This table covers 11 crystals that contain niobium. Its columns show the elastic constant C13, transverse speed of sound, shear modulus and density of states near the Fermi level. Each value is the result of a calculation with PBEsol, done in the unnamed code.

```
crystal            C13 (GPa)  transverse speed of sound (km/s)  shear modulus (GPa)  DOS within 0.2 eV of the Fermi level (states/eV per atom)
Ta3Nb2N5 (P-6m2)         155                              4.44               245.83                                                      0.075
Ta2Nb2VN5 (P-6m2)        151                              4.70               239.83                                                      0.110
TiNbMo2N4 (P3m1)         189                              5.15               215.71                                                      0.442
Nb3VCN3 (P3m1)           140                              5.05               197.90                                                      0.416
HfNbV2N4 (P-6m2)         172                              4.48               185.42                                                      0.267
NbRuN (P4/nmm)           191                              3.98               154.73                                                      0.705
ZrTaNb2N4 (P4mm)         190                              3.68               133.65                                                      0.409
Ta2NbW5 (I4/mmm)         189                              2.59               117.90                                                      0.433
NbAl5Rh4 (P4/mmm)        144                              3.64               102.40                                                      0.308
NbWC (R3m)               191                              2.59                82.20                                                      0.590
TaNbC2 (P-4m2)           182                              2.90                75.30                                                      0.420
```

At the top for shear modulus stands Ta3Nb2N5, with 245.83 GPa. At the bottom stands TaNbC2, with 75.30 GPa. The shear modulus and the transverse speed of sound tend to rise together. Where the shear modulus is higher, the transverse speed of sound is usually higher too. Not every crystal fits. Ta3Nb2N5 has a higher shear modulus than Nb3VCN3, 245.83 GPa against 197.90 GPa. Yet its transverse speed of sound is lower, 4.44 km/s against 5.05 km/s. The 7 crystals that contain nitrogen have a mean shear modulus of 196.15 GPa. The others average 94.45 GPa.